## Table of Debye temperature, maximum zone-centre phonon frequency without LO shift, longitudinal speed of sound and minimum optical phonon frequency: crystals that contain tantalum

The table below lists the Debye temperature, maximum zone-centre phonon frequency without LO shift, longitudinal speed of sound and minimum optical phonon frequency of 15 crystals that contain tantalum, all calculated with PET-OMat-S in UPET 0.3.1.

| crystal | elastic Debye temperature (K) | max. phonon at Γ, no LO shift (cm⁻¹) | longitudinal speed of sound (km/s) | min. optical phonon at Γ (cm⁻¹) |
|---|---|---|---|---|
| TaW2Mo (P4/mmm) | 321.4 | 225.56 | 4.89 | 142 |
| TaCo2Ni (Pmm2) | 364.6 | 256.75 | 4.94 | 105 |
| Ta5Nb5Ge6 (Cm) | 404.5 | 314.82 | 5.48 | 87 |
| TaNi2Si (P4mm) | 268.5 | 322.40 | 4.77 | 112 |
| TaAl2Ru3 (P4/mmm) | 449.2 | 371.60 | 5.92 | 93 |
| HfTaSi (Pnma) | 342.5 | 390.47 | 4.86 | 86 |
| TaNb2Al7Ni2 (Cm) | 479.1 | 390.85 | 6.26 | 99 |
| Ta3NbN2 (P3m1) | 341.7 | 559.14 | 5.11 | 47 |
| TaNb3Mo2C3 (P3m1) | 463.9 | 630.10 | 6.30 | 51 |
| Ta2NbN3 (P-6) | 561.3 | 652.55 | 6.71 | 155 |
| Ti2Ta3C5 (C2/m) | 616.9 | 661.83 | 7.05 | 136 |
| Ta2NbVN4 (Pmm2) | 669.0 | 670.00 | 7.47 | 179 |
| TiTaO4 (Pmmm) | 535.9 | 706.06 | 6.96 | −136 |
| TaSi2C3 (I-4m2) | 502.8 | 780.01 | 6.79 | 155 |
| Ta3Al3C5 (P6_3/mmc) | 550.1 | 864.09 | 6.44 | 38 |

A higher longitudinal speed of sound usually goes with a higher Debye temperature in this table. TiTaO4 and Ta2NbN3 run counter to this tendency. TiTaO4 has the higher longitudinal speed of sound of the two, 6.96 km/s against 6.71 km/s, but a lower Debye temperature, 535.9 K against 561.3 K. Of all entries, Ta2NbVN4 shows the highest longitudinal speed of sound (7.47 km/s). At the other end stands TaNi2Si, with 4.77 km/s. Where the table shows a negative phonon frequency, the frequency is in fact imaginary, which signals that the structure is not stable in this form.